Results for aluminium-doped crystals: change in volume per atom, distance to the site's neighbours and substitution energy

The table below lists the change in volume per atom, distance to the site's neighbours and substitution energy of 9 aluminium-doped crystals, calculated with PET-OMAD-S in UPET.

| crystal | crystal structure | defect | change in volume (%) | mean distance to neighbours (Å) | substitution energy (eV) |
|---|---|---|---|---|---|
| Ti7PtSi8 | Pm | Al-doped, cell of 32 atoms | 0.7 | 2.64 | 0.4 |
| SiGe3 | P-6m2 | Al-doped, cell of 32 atoms | 0.7 | 2.43 | 0.2 |
| Nb2GaC | P6_3/mmc | Al-doped, cell of 32 atoms | 0.1 | 2.97 | 0.2 |
| Be3P2 | Ia-3 | Al-doped, cell of 40 atoms | 1.9 | 2.32 | 0.1 |
| Lu2Zn17 | R-3m | Al-doped, cell of 38 atoms | 0.4 | 2.60 | 0.1 |
| TaGa3 | I4/mmm | Al-doped, cell of 36 atoms | 0.0 | 2.80 | 0.0 |
| Ni4CuAuSn2 | R-3m | Al-doped, cell of 32 atoms | -1.3 | 2.72 | -0.8 |
| Mg3Zn2O5 | C2/m | Al-doped, cell of 30 atoms | 0.0 | 1.98 | -1.8 |
| Sc3InN4 | C2/m | Al-doped, cell of 48 atoms | -1.5 | 2.16 | -2.5 |

Al-doped Be3P2 tops the table for change in volume per atom with 1.9 %, while Al-doped Sc3InN4 comes last with -1.5 %. As a rule, though not in every case, the change in volume per atom is larger where the substitution energy is higher. Al-doped Nb2GaC and Al-doped Be3P2 go against this tendency. Al-doped Nb2GaC has the higher substitution energy (0.2 eV against 0.1 eV), yet its change in volume per atom is smaller (0.1 % against 1.9 %). The defects are neutral, and their energies are for atoms exchanged with the pure elements.